A look at maximum gap near the Fermi level, maximum shift of a host atom and maximum atomic spin moment in point defects in crystals that contain aluminium

For 9 point defects in crystals that contain aluminium, the maximum gap near the Fermi level, maximum shift of a host atom and maximum atomic spin moment listed here come from calculations with PBEsol, carried out in Quantum ESPRESSO.

<table>
<tr><th>crystal</th><th>crystal structure</th><th>defect</th><th>max. gap near the Fermi level (eV)</th><th>max. shift of a host atom (Å)</th><th>max. spin moment of an atom (μB)</th></tr>
<tr><td>AlP</td><td>zinc blende</td><td>Al-on-P antisite, cell of 32 atoms</td><td>0.4</td><td>0.17</td><td>0.26</td></tr>
<tr><td>AlGaIn2O6</td><td>R3</td><td>In vacancy (site 2 of 2), cell of 39 atoms</td><td>1.9</td><td>0.41</td><td>0.40</td></tr>
<tr><td>AlGaAsP</td><td>Pmm2</td><td>As interstitial, cell of 33 atoms</td><td>0.4</td><td>1.33</td><td>0.14</td></tr>
<tr><td>ScAlBi2O6</td><td>R3</td><td>Bi vacancy (site 2 of 2), cell of 29 atoms</td><td>2.8</td><td>0.41</td><td>0.14</td></tr>
<tr><td>Al2AsP</td><td>R3m</td><td>As vacancy, +4.5% biaxial strain in the (0001) plane, cell of 27 atoms</td><td>1.2</td><td>0.47</td><td>0.06</td></tr>
<tr><td>GaAlN2</td><td>Pmc2_1</td><td>H interstitial, cell of 33 atoms</td><td>1.1</td><td>0.04</td><td>0.43</td></tr>
<tr><td>Al2GaP3</td><td>P3m1</td><td>Al vacancy (site 1 of 2), cell of 23 atoms</td><td>1.1</td><td>0.14</td><td>0.17</td></tr>
<tr><td>AlB3N4</td><td>Amm2</td><td>N vacancy (next to 4 B), cell of 47 atoms</td><td>2.0</td><td>0.23</td><td>0.10</td></tr>
<tr><td>AlGaB4N6</td><td>Pm</td><td>N vacancy (site 3 of 6), cell of 23 atoms</td><td>2.2</td><td>0.18</td><td>0.16</td></tr>
</table>

As a rule, crystals with a larger maximum atomic spin moment here have a smaller maximum shift of a host atom, though the pattern is not without exceptions. Not every crystal follows suit. Although the In vacancy in AlGaIn2O6 exceeds the N vacancy in AlGaB4N6 in maximum atomic spin moment, with 0.40 μB against 0.16 μB, its maximum shift of a host atom of 0.41 Å is larger than that of the N vacancy in AlGaB4N6, which is 0.18 Å. Averaged over the 3 crystals that contain nitrogen, the maximum shift of a host atom comes to 0.15 Å. The remaining crystals average 0.49 Å.